Point defects in crystals that contain zirconium: distance to the site's neighbours and change in volume per atom

This brief covers 11 point defects in crystals that contain zirconium. The distance to the site's neighbours and change in volume per atom in the table come from my MACE-MPA-0+D3(BJ) calculations in MACE 0.3.16.

```
crystal,crystal structure,defect,mean distance to neighbours (Å),change in volume (%)
Zr4HfO10,I4/mmm,12.5% Y,2.301,1.75
ZrO2,Pnma,12.5% N,2.149,1.44
ZrNiSn,half-Heusler,12.5% Cu,2.662,0.26
Zr3Se4S2,P-3m1,"As-doped, cell of 36 atoms",2.675,0.20
ZrSeS,P3m1,"Sb-doped, cell of 27 atoms",3.018,0.07
ZrHfSe4,P-3m1,"As-doped, cell of 24 atoms",2.630,-0.73
ZrS3,P2_1/m,"N-doped, +2% biaxial strain in the (001) plane, cell of 32 atoms",1.729,-0.99
CaZrO3,cubic perovskite,12.5% Nb,2.006,-1.17
BaZrO3,cubic perovskite,"Sb-doped, cell of 35 atoms",2.030,-1.20
Zr2Hf2Se5S3,P3m1,20% Cl,2.649,-1.48
Zr2HfSe6,P-3m1,25% Nb,2.652,-1.94
```

There is no evident trend connecting the distance to the site's neighbours with the change in volume per atom in these data. As-doped Zr3Se4S2 and Zr2Hf2Se5S3 with 20% Cl have nearly the same distance to the site's neighbours (2.675 Å and 2.649 Å), but clearly different changes in volume per atom: 0.20 % and -1.48 %.